Calculations with PBE in VASP provide the work function and surface energy of 14 films with (11-20) faces, which are set out in the table below.

```
crystal           crystal structure    film  work function (eV)  surface energy (J/m²)
CoAgAs4(11-20)                 R-3m   6.3 Å               4.461                    0.4
NiTe2(11-20)              CdI2 type   9.7 Å               4.642                    0.5
Si6GeC(11-20)                  P3m1   5.5 Å               4.975                    0.8
CaSiGe(11-20)                   R3m   7.8 Å               3.200                    0.9
Y2Ni2BiSb(11-20)                R3m   6.8 Å               3.702                    1.2
Zn2Cu5(11-20)                  R-3m   3.9 Å               4.104                    1.3
CoPdO2(11-20)                  R-3m   8.6 Å               4.692                    1.4
ZrHf(11-20)                 WC type   9.7 Å               3.141                    1.7
MoSiC2(11-20)                  P3m1   4.7 Å               4.510                    1.9
SiC3(11-20)                     R3m   7.1 Å               5.015                    2.1
MoP(11-20)                  WC type  11.3 Å               4.570                    2.4
Hf3N2(11-20)                   R-3m   9.7 Å               3.196                    2.4
TaNbC2(11-20)                  R-3m   4.8 Å               4.094                    3.3
HfTaC2(11-20)                  R-3m   6.4 Å               3.745                    3.4
```

The largest work function in the table is found for SiC3(11-20), namely 5.015 eV, and the smallest for ZrHf(11-20), namely 3.141 eV. The surface energy offers little guidance as to the work function here, since the two show no clear connection across the table. Averaging the work function separately gives 3.361 eV for the 3 crystals that contain hafnium and 4.360 eV for the rest of the table.